Listed here are 13 crystals that contain potassium together with their band gap, mean nearest-neighbour distance and formation energy, each obtained from a WC calculation in Quantum ESPRESSO.

\begin{tabular}{lrrrr}
\hline
crystal & structure & band gap (eV) & mean nearest-neighbour distance (Å) & formation energy (eV/atom) \\
\hline
KBr & rock salt & 4.37 & 3.29 & -1.848 \\
K2BaGeO4 & I-4 & 2.87 & 2.11 & -1.991 \\
K2GePbO4 & C2 & 2.80 & 2.08 & -1.579 \\
KLiZnS2 & I-4m2 & 2.45 & 2.58 & -1.155 \\
K2GaAgF6 & Fm-3m & 2.03 & 2.17 & -2.381 \\
CsK2P & Heusler & 1.25 & 3.49 & -0.200 \\
CsK2Sb & Heusler & 1.06 & 3.70 & -0.426 \\
KAgBr2 & P4/mmm & 0.90 & 3.02 & -1.002 \\
CsK2Bi & Heusler & 0.49 & 3.77 & -0.403 \\
Cs2KAgF6 & Fm-3m & 0.00 & 2.36 & -2.134 \\
KNb4O5F & P4/mmm & 0.00 & 2.16 & -2.400 \\
KGaHg2 & F-43m & 0.00 & 3.18 & -0.016 \\
KGaIn2 & F-43m & 0.00 & 3.21 & 0.019 \\
\hline
\end{tabular}

- At 0.019 eV/atom, the formation energy of KGaIn2 is the highest listed, whereas that of KNb4O5F, at -2.400 eV/atom, is the lowest.
- Crystals with a larger mean nearest-neighbour distance tend to have a higher formation energy as well, though the trend is not strict.
- Not every pair follows it, however. For KBr the mean nearest-neighbour distance is 3.29 Å and for KAgBr2 it is 3.02 Å, so KBr has the larger mean nearest-neighbour distance, but its formation energy of -1.848 eV/atom is lower than the -1.002 eV/atom found for KAgBr2.
- Another departure from the trend appears with K2GaAgF6 and K2GePbO4. Although the mean nearest-neighbour distance of K2GaAgF6 is larger (2.17 Å compared with 2.08 Å for K2GePbO4), its formation energy (-2.381 eV/atom) is lower than that of K2GePbO4 (-1.579 eV/atom).
- The 3 crystals that contain fluorine have a mean formation energy of -2.305 eV/atom, while the remaining ones average -0.860 eV/atom.

As is usual for WC, the calculated band gaps are expected to be smaller than measured ones. Calculations of this kind do not show whether all of these crystals can actually be made, and some of them exist only on paper.